Crystals that contain oxygen: density and mean nearest-neighbour distance

Below are density and mean nearest-neighbour distance of 11 crystals that contain oxygen. None of the values is measured. They were computed in UPET with PET-MAD-S 1.6+D3(BJ). Mean atomic mass is derived from the formula. It is not an output of the calculations.

```
crystal             density (g/cm³)  mean atomic mass (u)  mean nearest-neighbour distance (Å)
Si3SnO8 (Cmmm)                 5.24                  27.6                                 1.80
KSrCO3F (P-6m2)                3.09                  29.4                                 1.82
Si2GeSnO8 (Immm)               5.67                  31.3                                 1.82
HfSi3O8 (Cmmm)                 6.09                  32.6                                 1.80
RuO4 (P-43n)                   3.61                  33.0                                 1.68
CaCu2O2 (I4_1/amd)             5.17                  39.8                                 1.92
ZrO2 (fluorite)                6.28                  41.1                                 2.20
Sr2TiSnO6 (Fm-3m)              5.79                  43.8                                 2.12
K2TaNbO6 (Pm)                  5.82                  44.8                                 2.08
TaNbO5 (Pmn2_1)                6.08                  50.6                                 1.87
LaIO (P4/nmm)                  6.08                  93.9                                 2.74
```

Sorting by mean nearest-neighbour distance roughly sorts by mean atomic mass too. The crystals with a larger mean nearest-neighbour distance mostly show a higher mean atomic mass. Compare KSrCO3F with RuO4. The mean nearest-neighbour distance of KSrCO3F is larger, at 1.82 Å against 1.68 Å. The mean atomic mass of KSrCO3F is lower, at 29.4 u against 33.0 u. This breaks the trend. ZrO2 and TaNbO5 form another exception. ZrO2 has the larger mean nearest-neighbour distance, at 2.20 Å against 1.87 Å. Yet its mean atomic mass is lower, at 41.1 u against 50.6 u. LaIO has the largest mean nearest-neighbour distance in the table: 2.74 Å. RuO4 has the smallest: 1.68 Å.